### Distance to the site's neighbours and substitution energy for a set of point defects in crystals that contain lanthanum

Below are 6 point defects in crystals that contain lanthanum with their distance to the site's neighbours and substitution energy. Each value was calculated in the unnamed code with r2SCAN+D3(BJ).

| crystal | crystal structure | defect | mean distance to neighbours (Å) | substitution energy (eV) |
|---|---|---|---|---|
| La2BiO2 | I4/mmm | S-doped, cell of 25 atoms | 2.64 | 4.094 |
| Ba2LaTaO6 | R-3 | Ti-doped, cell of 40 atoms | 1.97 | 2.706 |
| LaAlO3 | R-3c | Ca-doped, cell of 40 atoms | 2.68 | 3.833 |
| La2O3 | Ia-3 | Ba-doped, cell of 40 atoms | 2.65 | 4.556 |
| La3AlO | Pm-3m | N-doped, cell of 40 atoms | 2.49 | 2.751 |
| LaYNb2O8 | C2 | Mo-doped, cell of 24 atoms | 1.86 | 3.260 |

- Among these crystals, the distance to the site's neighbours of Ca-doped LaAlO3 is largest, at 2.68 Å. The distance to the site's neighbours of Mo-doped LaYNb2O8 is smallest, at 1.86 Å.
- Sorting by distance to the site's neighbours roughly sorts by substitution energy too. Crystals with a larger distance to the site's neighbours mostly have a higher substitution energy.
- Ti-doped Ba2LaTaO6 is an exception. Its distance to the site's neighbours is larger than that of Mo-doped LaYNb2O8 (1.97 Å against 1.86 Å). Yet its substitution energy is lower: 2.706 eV against 3.260 eV.

The defects are neutral. Their energies are for atoms exchanged with the pure elements.